The table lists the distance to the site's neighbours, substitution energy and gap between filled and empty levels of 9 selenium-doped crystals that contain oxygen, calculated with r2SCAN in the unnamed code.

```
crystal    crystal structure                      defect  mean distance to neighbours (Å)  substitution energy (eV)  gap between filled and empty levels (eV)
ZnAl2O4               spinel  Se-doped, cell of 56 atoms                             2.16                    10.886                                       0.0
SiO2                P4_12_12  Se-doped, cell of 24 atoms                             1.82                     8.613                                       4.2
PbTiO3                  P4mm  Se-doped, cell of 40 atoms                             2.03                     8.507                                       2.4
Ca2SiO4               I4/mmm  Se-doped, cell of 35 atoms                             2.31                     8.015                                       4.5
YGaO3                   Pnma  Se-doped, cell of 40 atoms                             2.48                     6.149                                       3.6
TiAl2O5                 Cmcm  Se-doped, cell of 48 atoms                             2.36                     5.865                                       2.4
Sc2O3                   C2/m  Se-doped, cell of 45 atoms                             2.51                     5.699                                       3.0
KNbO3                   P4mm  Se-doped, cell of 40 atoms                             2.42                     5.455                                       1.0
Ti4Bi2O11               C2/m  Se-doped, cell of 34 atoms                             2.51                     5.131                                       2.4
```

Comparing gap between filled and empty levels with substitution energy across the table reveals no clear trend. The largest gap between filled and empty levels in the table belongs to Se-doped Ca2SiO4 (4.5 eV). The smallest belongs to Se-doped ZnAl2O4 (0.0 eV).

Only neutral defects are treated here, and the energies assume exchange of atoms with the pure elements.